**The minimum direct gap and Poisson's ratio of crystals that contain iodine**

For this part of the work we calculated the minimum direct gap and Poisson's ratio of 9 crystals that contain iodine, using rVV10 as implemented in the unnamed plane-wave code, and the results are collected in the table below.

```
crystal     structure  minimum direct gap (eV)  Poisson's ratio
Ge3I5Br          P3m1                    1.676             0.29
Sn3I5Br          P3m1                    1.508             0.32
ZnI2         P4_2/nmc                    1.939             0.30
PbI2             P3m1                    1.972             0.31
HgI2         P4_2/nmc                    0.780             0.36
HgH4C3I2N         P-1                    1.929             0.33
CdI2         P4_2/nmc                    1.690             0.34
AsTeI            P3m1                    0.963             0.26
TeH2C6S2I2        P-1                    0.484             0.32
```

The minimum direct gap ranges from 0.484 eV for TeH2C6S2I2 up to 1.972 eV for PbI2. As far as this table shows, the minimum direct gap and the Poisson's ratio vary independently of each other. Along ZnI2 1.939 eV, CdI2 1.690 eV, HgI2 0.780 eV, where only one element is replaced by the next one down its group, each step brings a drop in the minimum direct gap.